**Properties of crystals that contain indium: Young's modulus, formation energy and bulk modulus**

Listed here are 13 crystals that contain indium with their Young's modulus, formation energy and bulk modulus. The values were calculated with PBEsol, using GPAW 26.7.0. Mean atomic masses are derived from the formulae, not from the calculations.

| crystal | structure | Young's modulus (GPa) | formation energy (eV/atom) | bulk modulus (GPa) | mean atomic mass (u) |
|---|---|---|---|---|---|
| Cs2GaInSe4 | I-42m | 29.63 | -0.9107 | 22.2 | 95.8 |
| In2TeS | Pmn2_1 | 45.31 | -0.3821 | 30.4 | 97.3 |
| InTe | Pnnm | 63.09 | -0.2706 | 50.6 | 121.2 |
| In3AsP2 | Imm2 | 79.62 | -0.2135 | 64.2 | 80.2 |
| InAuPd2 | P-3m1 | 88.18 | -0.2098 | 144.4 | 131.2 |
| Al2GaInSb2As2 | Fmm2 | 78.60 | -0.1994 | 57.8 | 79.0 |
| AlInSbP | P3m1 | 75.29 | -0.1915 | 59.7 | 73.6 |
| GaInCdSiAs4 | I-4 | 85.20 | -0.1734 | 65.5 | 78.1 |
| In5SbAs4 | Imm2 | 66.25 | -0.1716 | 53.7 | 99.6 |
| In3SbP2 | P3m1 | 66.99 | -0.1276 | 56.9 | 88.0 |
| InN | zinc blende | 139.93 | -0.0012 | 137.4 | 64.4 |
| KGa2In | Heusler | 28.67 | 0.0480 | 32.9 | 73.3 |
| In4SeC2S | I-4 | 95.91 | 0.1679 | 83.9 | 74.3 |

A higher Young's modulus generally goes with a higher bulk modulus in this table, with some exceptions. One exception is Cs2GaInSe4: its Young's modulus of 29.63 GPa is higher than the 28.67 GPa of KGa2In, but its bulk modulus, 22.2 GPa, is lower than that of KGa2In, 32.9 GPa. Of the crystals listed, InAuPd2 has the highest bulk modulus, at 144.4 GPa, and Cs2GaInSe4 the lowest, at 22.2 GPa.